The table below lists the distance to the site's neighbours and change in volume per atom of 19 cadmium-doped crystals, all calculated with r2SCAN+D3(BJ) in the unnamed plane-wave code.

| crystal | crystal structure | defect | mean distance to neighbours (Å) | change in volume (%) |
|---|---|---|---|---|
| ZnWO4 | P2/c | Cd-doped, cell of 24 atoms | 2.2273 | 3.68 |
| ScGaCu2O4 | P-3m1 | Cd-doped, cell of 32 atoms | 2.2350 | 3.65 |
| WS2 | P6_3/mmc | Cd-doped, cell of 24 atoms | 2.5559 | 3.17 |
| SiC | P6_3mc | Cd-doped, cell of 48 atoms | 2.1556 | 2.02 |
| CuBS2 | I-42d | Cd-doped, cell of 40 atoms | 2.4499 | 1.86 |
| Ga2S3 | P6_1 | Cd-doped, cell of 30 atoms | 2.5165 | 1.81 |
| ZnCu2SiS4 | Pmn2_1 | Cd-doped, cell of 32 atoms | 2.5076 | 1.65 |
| GaAlP2 | P-4m2 | Cd-doped, cell of 32 atoms | 2.4980 | 1.18 |
| ZnS | P6_3mc | Cd-doped, cell of 48 atoms | 2.4767 | 1.12 |
| GaMo2C | P6_3/mmc | Cd-doped, cell of 32 atoms | 2.9425 | 1.05 |
| ThAl2Au2 | P4/nmm | Cd-doped, cell of 30 atoms | 2.6519 | 0.83 |
| Al8Se5S3 | P3m1 | Cd-doped, cell of 48 atoms | 2.6115 | 0.53 |
| GaIn2Se3 | P1 | Cd-doped, cell of 36 atoms | 2.6605 | 0.22 |
| In3Te4 | R-3m | Cd-doped, cell of 28 atoms | 3.0129 | −0.24 |
| SnS2 | P6_3mc | Cd-doped, cell of 54 atoms | 2.6169 | −0.41 |
| GaInP2 | R3m | Cd-doped, cell of 28 atoms | 2.5022 | −0.42 |
| InSe | R3m | Cd-doped, cell of 28 atoms | 2.6832 | −0.78 |
| GaIn3Te2Se2 | P3m1 | Cd-doped, cell of 32 atoms | 2.7858 | −1.10 |
| Bi2Sb2Te5S | Cm | Cd-doped, cell of 30 atoms | 3.0580 | −1.16 |

At the top end of the distance to the site's neighbours values sits Cd-doped Bi2Sb2Te5S with 3.0580 Å. At the bottom end is Cd-doped SiC with 2.1556 Å. Crystals with a larger change in volume per atom mostly show a smaller distance to the site's neighbours, although not every pair need follow this. The trend does not hold for Cd-doped GaMo2C and Cd-doped GaInP2. Although the change in volume per atom of Cd-doped GaMo2C is larger (1.05 % versus −0.42 %), its distance to the site's neighbours (2.9425 Å) is larger than that of Cd-doped GaInP2 (2.5022 Å). A second exception is Cd-doped WS2, which has a larger change in volume per atom than Cd-doped ZnS (3.17 % against 1.12 %), yet its distance to the site's neighbours is larger than that of Cd-doped ZnS (2.5559 Å against 2.4767 Å).